### Crystals that contain silicon: longitudinal speed of sound, transverse speed of sound and mean nearest-neighbour distance

This section reports longitudinal speed of sound, transverse speed of sound and mean nearest-neighbour distance of 9 crystals that contain silicon, computed with PET-OMat-S in UPET.

\begin{tabular}{lrrrr}
\hline
crystal & structure & longitudinal speed of sound (km/s) & transverse speed of sound (km/s) & mean nearest-neighbour distance (Å) \\
\hline
MgZn3Si2Ge2N8 & P1 & 7.880 & 4.54 & 1.86 \\
VSiC2 & Pm & 8.671 & 4.34 & 1.92 \\
V4Co4Si3Sn & P-43m & 6.744 & 3.68 & 2.36 \\
CoPdRuSi6 & Imm2 & 6.284 & 3.18 & 2.35 \\
Ru2SiGe & P2\_1 & 5.611 & 2.95 & 2.42 \\
Si5Sn3 & Amm2 & 5.106 & 2.92 & 2.49 \\
Si2Ge7Sn3 & Cm & 4.465 & 2.64 & 2.52 \\
Ni5Pd3Si2Ge6 & Pm & 4.944 & 2.42 & 2.40 \\
Pt2Ir2SiGe3 & Pm & 4.458 & 2.34 & 2.48 \\
\hline
\end{tabular}

A higher transverse speed of sound mostly goes with a higher longitudinal speed of sound in this set. The tendency does not hold for MgZn3Si2Ge2N8 compared with VSiC2. With a higher transverse speed of sound (4.54 km/s, against 4.34 km/s for VSiC2), MgZn3Si2Ge2N8 has a lower longitudinal speed of sound, 7.880 km/s against 8.671 km/s. The transverse speed of sound ranges from 2.34 km/s for Pt2Ir2SiGe3 to 4.54 km/s for MgZn3Si2Ge2N8. Not all of these crystals are known to be obtainable, and calculations of this kind cannot settle this. Some exist only on paper.